Table of lattice parameter b, minimum optical phonon frequency, mean nearest-neighbour distance and density for crystals of space group P2/m that contain oxygen

The table lists lattice parameter b, minimum optical phonon frequency, mean nearest-neighbour distance and density for 14 crystals of space group P2/m that contain oxygen. All values are calculated with PET-MAD-S 1.6 in UPET.

```
crystal,b (Å),min. optical phonon at Γ (cm⁻¹),mean nearest-neighbour distance (Å),density (g/cm³)
WGe4PbO8,3.13,-78.30,1.8454,6.00
GaInCu2O4,3.12,45.68,1.8962,6.38
Ru3WO8,3.04,-36.87,1.9310,7.94
TiNbRu2O8,3.04,-119.76,1.9702,6.02
ZrWGe4O8,3.02,75.00,1.9662,5.72
Co2PdPbO4,2.92,22.61,1.9749,9.04
Co2PtPbO4,2.92,28.10,1.9712,10.67
Ti3WO8,2.91,105.14,1.9364,5.93
Co2NiPbO4,2.91,-34.28,1.9355,8.58
Co2PdPtO4,2.83,118.73,1.9183,9.80
Ta2NbWO8,2.83,75.86,1.9960,9.17
Nb3WO8,2.83,79.36,1.9971,7.06
NbVMo2O8,2.82,71.01,1.9616,5.93
TiCrRu2O8,2.81,121.72,1.9098,5.89
```

On the whole, the higher the minimum optical phonon frequency, the smaller the lattice parameter b. Ti3WO8 and NbVMo2O8 go against this. Ti3WO8 has the higher minimum optical phonon frequency (105.14 cm⁻¹ against 71.01 cm⁻¹) but a larger lattice parameter b (2.91 Å against 2.82 Å). Minimum optical phonon frequency rises steadily along Co2NiPbO4 −34.28 cm⁻¹, Co2PdPbO4 22.61 cm⁻¹, Co2PtPbO4 28.10 cm⁻¹, where one element moves down its group. Minimum optical phonon frequency is highest for TiCrRu2O8 (121.72 cm⁻¹) and lowest for TiNbRu2O8 (−119.76 cm⁻¹). Negative values below are imaginary phonon frequencies and indicate that this form of the structure is not stable.